Calculations with SevenNet-0 in SevenNet 0.13.0 gave the elastic constant C11, maximum zone-centre phonon frequency without LO shift and elastic constant C12 of the 12 crystals that contain palladium in this table.

```
crystal     structure  C11 (GPa)  max. phonon at Γ, no LO shift (cm⁻¹)  C12 (GPa)
InPd        CsCl type     120.79                                110.62        116
InAuPdSn         P3m1      85.94                                148.30         76
In2NiAuPd2       P3m1     153.93                                154.06        126
MgPd        CsCl type     102.37                                187.15         88
SrCaPd8Sn4       I422     124.22                                187.18         89
InNiPd         P4/nmm     153.61                                221.13        139
NiPd2IrGe2      P-4m2     163.32                                231.67        137
Pd3PtSi8        Pm-3m     158.97                                235.70        102
PdIrGe         P4/nmm     177.54                                242.51        149
FeCo2Pd          P4mm     156.12                                285.49         22
NiPd2RuGe2     P4/nmm     171.90                                306.19        161
Ca2PdCl2O2     I4/mmm     139.32                                555.76         70
```

As a tendency, the maximum zone-centre phonon frequency without LO shift is higher where the elastic constant C11 is higher. NiPd2IrGe2 breaks this tendency: its elastic constant C11 is higher than that of Ca2PdCl2O2 (163.32 GPa against 139.32 GPa), yet its maximum zone-centre phonon frequency without LO shift is lower (231.67 cm⁻¹ against 555.76 cm⁻¹).